What follows is a table of 9 films that contain vanadium together with their density of states near the Fermi level, work function and surface energy. The values are not measured but calculated, using PBEsol as implemented in Quantum ESPRESSO.

| crystal | crystal structure | film | DOS within 0.2 eV of the Fermi level (states/eV per atom) | work function (eV) | surface energy (J/m²) |
|---|---|---|---|---|---|
| ZrVC2(10-10) | R-3m | 4.5 Å | 0.806 | 3.8 | 3.687 |
| TaVC(11-20) | P3m1 | 7.5 Å | 0.783 | 3.6 | 3.665 |
| V2C(10-10) | CdI2 type | 5.0 Å | 1.305 | 3.4 | 3.630 |
| Ta2VC3(010) | C2/c | 13.9 Å | 0.419 | 4.2 | 3.385 |
| VW2(001) | Fmmm | 19.5 Å | 0.637 | 4.9 | 3.297 |
| TiVCN(11-20) | R3m | 7.4 Å | 0.543 | 3.8 | 3.143 |
| VNi2(001) | Immm | 7.5 Å | 1.415 | 5.0 | 3.098 |
| Nb3V(100) | Pmma | 6.4 Å | 1.696 | 3.9 | 2.742 |
| NbVS4(010) | Cmmm | 8.3 Å | 0.689 | 5.5 | 0.379 |

Comparing the surface energy with the work function, one finds that a higher surface energy goes with a smaller work function in most of the table. A departure from this tendency is seen for ZrVC2(10-10) and V2C(10-10). Of the two, ZrVC2(10-10) has the higher surface energy, 3.687 J/m² compared with 3.630 J/m², whereas its work function, 3.8 eV, is larger than the 3.4 eV of V2C(10-10). Ta2VC3(010) and TiVCN(11-20) form another such case. The surface energy of Ta2VC3(010) (3.385 J/m²) is higher than that of TiVCN(11-20) (3.143 J/m²), and still the work function of Ta2VC3(010) is larger, at 4.2 eV compared with 3.8 eV.